Substitution energy and density of states near the Fermi level of point defects in crystals that contain palladium

Each row gives the substitution energy and density of states near the Fermi level of one of 9 point defects in crystals that contain palladium, as calculated with PBEsol in GPAW.

```
crystal	crystal structure	defect	substitution energy (eV)	DOS within 0.4 eV of the Fermi level (states/eV per atom)
Pd2Ge	P-62m	Si-doped, cell of 27 atoms	-0.41	0.233
PdPt3Si2Ge2	Pm	Ga-doped, cell of 32 atoms	-0.25	0.253
BaPd2As2	I4/mmm	Y-doped, cell of 25 atoms	-0.22	0.423
FePd	R-3m	Ni-doped, cell of 32 atoms	-0.19	0.930
Li2CdPd	Heusler	Ga-doped, cell of 32 atoms	0.36	0.313
Pd2Si	P-62m	Ge-doped, cell of 27 atoms	0.69	0.212
PdSe2	Pa-3	Ag-doped, cell of 24 atoms	0.74	0.551
Pd4Pt2Si3	Amm2	Zn-doped, cell of 36 atoms	1.15	0.166
NiPdSi	P-62m	Zn-doped, cell of 27 atoms	1.97	0.375
```

Of all entries, Ni-doped FePd has the highest density of states near the Fermi level, at 0.930 states/eV per atom, and Zn-doped Pd4Pt2Si3 the lowest, at 0.166 states/eV per atom. In this table, substitution energy and density of states near the Fermi level show no clear relation. For the 4 crystals that contain silicon, the mean density of states near the Fermi level is 0.252 states/eV per atom, against 0.490 states/eV per atom for the others.